The table below lists the densities of states near the Fermi level of 16 crystals of four elements, calculated with LDA in ABINIT. Structure relaxation had been done in advance, with PBE+D3(BJ). The mean atomic mass was not a result of the calculations. It follows from the formula.

\begin{tabular}{lrrr}
\hline
crystal & structure & mean atomic mass (u) & DOS within 0.2 eV of the Fermi level (states/eV per atom) \\
\hline
WMoP2Cl2 & P-6m2 & 68.77 & 0.68 \\
VInP2Br2 & P-6m2 & 64.59 & 0.57 \\
ZrWTe2S2 & P-6m2 & 99.06 & 0.52 \\
ReMoSe2S2 & P3m1 & 84.04 & 0.47 \\
InAgNF & P3m1 & 63.92 & 0.47 \\
AlAgNF & P3m1 & 41.96 & 0.47 \\
TaMoSe2S2 & P-6m2 & 83.16 & 0.46 \\
TaWSe2S2 & P3m1 & 97.81 & 0.44 \\
ReMoTe2S2 & P-6m2 & 100.25 & 0.42 \\
ReWTe2S2 & P-6m2 & 114.89 & 0.37 \\
YAgNF & P3m1 & 57.45 & 0.31 \\
ZrHfNbS6 & P3m1 & 61.66 & 0.30 \\
HfNbSnS6 & P3m1 & 64.72 & 0.28 \\
CdHgBiF & P-6m2 & 135.24 & 0.24 \\
CdHgAsF & P-6m2 & 101.73 & 0.16 \\
AlB3PN3 & P3m1 & 16.55 & 0.09 \\
\hline
\end{tabular}

WMoP2Cl2 came out with the highest density of states near the Fermi level, 0.68 states/eV per atom, while AlB3PN3 had the lowest density of states near the Fermi level, 0.09 states/eV per atom. Sorting the crystals by mean atomic mass did not bring the density of states near the Fermi level into any clear order. Taking only the 4 crystals that contain molybdenum gave a mean density of states near the Fermi level of 0.51 states/eV per atom. The other crystals averaged 0.35 states/eV per atom.